Here you will find 13 films with (110) faces together with their ionisation energy and mean nearest-neighbour distance. Every value comes from a PBEsol calculation run in GPAW.

| crystal | crystal structure | film | ionisation energy (eV) | mean nearest-neighbour distance (Å) |
|---|---|---|---|---|
| In2Ge2O7(110) | C2/m | 15.7 Å | 7.4 | 1.8388 |
| GeO2(110) | rutile | 12.5 Å | 7.9 | 1.8577 |
| NaC(110) | I4_1/acd | 7.1 Å | 4.9 | 1.8871 |
| ZrHfO4(110) | I4_1/a | 5.4 Å | 5.3 | 2.0537 |
| GeS2(110) | I-42d | 5.9 Å | 6.6 | 2.1407 |
| GaCuS2(110) | I-42d | 9.4 Å | 5.4 | 2.2492 |
| SnS2(110) | I-42d | 11.7 Å | 6.5 | 2.3628 |
| ScCuSe2(110) | I-42d | 4.0 Å | 5.5 | 2.4203 |
| ReMoTe2S2(110) | Imm2 | 10.0 Å | 4.7 | 2.4488 |
| CuI(110) | zinc blende | 10.5 Å | 4.7 | 2.5406 |
| InCuTe2(110) | I-42d | 6.6 Å | 4.8 | 2.5693 |
| Cd2TeSe(110) | Pmn2_1 | 8.0 Å | 5.4 | 2.5855 |
| GaSb(110) | zinc blende | 8.6 Å | 4.6 | 2.6384 |

Looking at ionisation energy and mean nearest-neighbour distance side by side, most crystals with a higher ionisation energy show a smaller mean nearest-neighbour distance. An example that goes the other way: the ionisation energy of SnS2(110) (6.5 eV) is higher than that of NaC(110) (4.9 eV), and still SnS2(110) has a larger mean nearest-neighbour distance, 2.3628 Å compared with 1.8871 Å. ScCuSe2(110) and ZrHfO4(110) also go against the tendency: ScCuSe2(110) has the higher ionisation energy of the two (5.5 eV against 5.3 eV), yet its mean nearest-neighbour distance is larger (2.4203 Å against 2.0537 Å).